### Crystals of space group Pmn2_1 that contain carbon: formation energies

For 10 crystals of space group Pmn2_1 that contain carbon the table gives formation energies. The numbers were calculated with MACE-MPA-0, run in MACE 0.3.16. No calculation is needed for the mean atomic mass, since the formula fixes it.

```
crystal  formation energy (eV/atom)  mean atomic mass (u)
SnGeSiC                      0.1872                    58
Co2SeC                       0.1954                    52
GeSn2C                       0.4932                    81
MnCoSeC                      0.1050                    51
ZrSiSnC                     -0.0052                    63
ZrHfCN                      -1.3153                    74
WSiC2                        0.1601                    59
GePb2C                       0.8939                   125
Si2SnC                       0.3551                    47
MnCoTeC                      0.1975                    63
```

Knowing the mean atomic mass here tells you little about the formation energy. Averaged over the 3 crystals that contain germanium, the formation energy is 0.5248 eV/atom, against -0.0439 eV/atom for the rest. Keep in mind that these calculations say nothing about whether each crystal can be made. Some are known only on paper.